## Computed band gaps for crystals of three elements

What follows are the calculated band gaps of 10 crystals of three elements. The method was SCAN, and the program was GPAW. The atomic positions and cells come from an earlier relaxation with r2SCAN+D3(BJ). Unlike the other columns, the mean atomic mass is not a calculated value. It is read off the formula.

```json
[
  {"crystal": "PtTeSe (P3m1)", "band gap (eV)": 0.000, "mean atomic mass (u)": 134},
  {"crystal": "GaIn3Te4 (Pm)", "band gap (eV)": 0.436, "mean atomic mass (u)": 116},
  {"crystal": "ZrPbBr6 (P312)", "band gap (eV)": 2.947, "mean atomic mass (u)": 97},
  {"crystal": "GaIn3Se4 (Pm)", "band gap (eV)": 0.713, "mean atomic mass (u)": 91},
  {"crystal": "GaTlS2 (P3m1)", "band gap (eV)": 0.664, "mean atomic mass (u)": 85},
  {"crystal": "Zr3Se4S2 (P-3m1)", "band gap (eV)": 0.611, "mean atomic mass (u)": 73},
  {"crystal": "GaInS2 (P6_3mc)", "band gap (eV)": 1.387, "mean atomic mass (u)": 62},
  {"crystal": "TiSeS (P3m1)", "band gap (eV)": 0.000, "mean atomic mass (u)": 53},
  {"crystal": "ScInS3 (P3m1)", "band gap (eV)": 1.826, "mean atomic mass (u)": 51},
  {"crystal": "Si5Ge4C3 (P3m1)", "band gap (eV)": 0.000, "mean atomic mass (u)": 39}
]
```

For this set of crystals, the mean atomic mass does not track the band gap. The 4 crystals that contain selenium have a mean band gap of 0.331 eV. The others average 1.210 eV.